Calculated values of density, Young's modulus and maximum zone-centre phonon frequency without LO shift for 9 crystals of space group C2/m follow. All runs used PET-OMat-S in UPET.

```
crystal,density (g/cm³),Young's modulus (GPa),"max. phonon at Γ, no LO shift (cm⁻¹)"
Cd4Te2SeS,6.6,58,169.83
Ni5Ag2,9.5,118,258.53
Sn6C5,7.5,153,466.79
TaNbW2,15.6,183,233.04
TiNbAl6,3.9,206,342.41
CrMo3N2,8.8,309,614.02
Hf2Nb3C2N3,10.1,349,621.10
Sc2Al3GaN6,4.6,359,726.13
Ta4WMo3N8,13.0,519,594.98
```

Maximum zone-centre phonon frequency without LO shift and Young's modulus mostly rise together here. One exception: Hf2Nb3C2N3 has a higher maximum zone-centre phonon frequency without LO shift than Ta4WMo3N8 (621.10 cm⁻¹ against 594.98 cm⁻¹), while its Young's modulus is lower (349 GPa against 519 GPa). The highest maximum zone-centre phonon frequency without LO shift belongs to Sc2Al3GaN6, the lowest to Cd4Te2SeS.